This report covers 7 crystals that contain silicon. Their mean nearest-neighbour distance, bulk modulus, minimum direct gap and Poisson's ratio were obtained from PBE calculations carried out with CP2K 2026.2.

| crystal | mean nearest-neighbour distance (Å) | bulk modulus (GPa) | minimum direct gap (eV) | Poisson's ratio |
|---|---|---|---|---|
| Mg6SiGe2 (Immm) | 2.788 | 48.95 | 0.41 | 0.1543 |
| SiSnC2 (I-42d) | 1.984 | 160.66 | 1.44 | 0.1808 |
| SiGe5N8 (F-43m) | 1.909 | 214.27 | 1.83 | 0.1869 |
| SiGe3 (P-4m2) | 2.452 | 66.65 | 0.37 | 0.1973 |
| Si2Ge (I-4m2) | 2.400 | 78.86 | 0.62 | 0.2017 |
| SiGe2SnO8 (Pmmm) | 1.898 | 194.15 | 0.91 | 0.2504 |
| TiSiO4 (F-43m) | 1.661 | 111.09 | 4.13 | 0.3935 |

A lower Poisson's ratio is usually found in the crystals with a larger mean nearest-neighbour distance, although not in every case. The tendency does not hold for SiGe3 and SiSnC2. The mean nearest-neighbour distance of SiGe3 is larger, 2.452 Å compared with 1.984 Å, but its Poisson's ratio, 0.1973, is higher than that of SiSnC2, 0.1808. A further exception is Si2Ge compared with SiGe5N8: Si2Ge has the larger mean nearest-neighbour distance (2.400 Å against 1.909 Å), yet its Poisson's ratio is higher (0.2017 against 0.1869). In the Poisson's ratio column the two ends are TiSiO4 and Mg6SiGe2: TiSiO4 has the highest Poisson's ratio with 0.3935, and Mg6SiGe2 the lowest Poisson's ratio with 0.1543.